UPET 0.3.1 was used to calculate the mean nearest-neighbour distance and surface energy of 11 films that contain chlorine with PET-MAD-S 1.6+D3(BJ), and the results were entered in the table.

```
crystal           crystal structure    film  mean nearest-neighbour distance (Å)  surface energy (J/m²)
Ca2NCl(11-20)                 P-3m1   3.6 Å                                2.289                   0.85
BaSrCl2F2(110)                 Imma   8.6 Å                                2.632                   0.59
KClO4(001)                     Pnma  10.9 Å                                1.668                   0.24
AgCl(001)                 rock salt  11.2 Å                                2.706                   0.35
RbK2Cl3(110)                 I4/mmm   6.3 Å                                3.110                   0.21
K5Br2Cl3(11-20)                R-3m   6.8 Å                                3.116                   0.37
Na3Li3I2Cl4(110)               P2/m   6.9 Å                                2.478                   0.29
CsGeBr2Cl(010)                   Cm   4.0 Å                                2.658                   0.19
Cd2PCl(11-20)                  P3m1   8.6 Å                                2.490                   0.35
Ag3BrCl2(100)                  Immm   4.0 Å                                2.502                   0.33
CaCl2(110)                 fluorite   9.4 Å                                2.763                   0.43
```

Sorting the crystals by surface energy left their values of mean nearest-neighbour distance without any clear pattern. No crystal in the table exceeded K5Br2Cl3(11-20) in mean nearest-neighbour distance, which came to 3.116 Å, and none fell below KClO4(001), at 1.668 Å.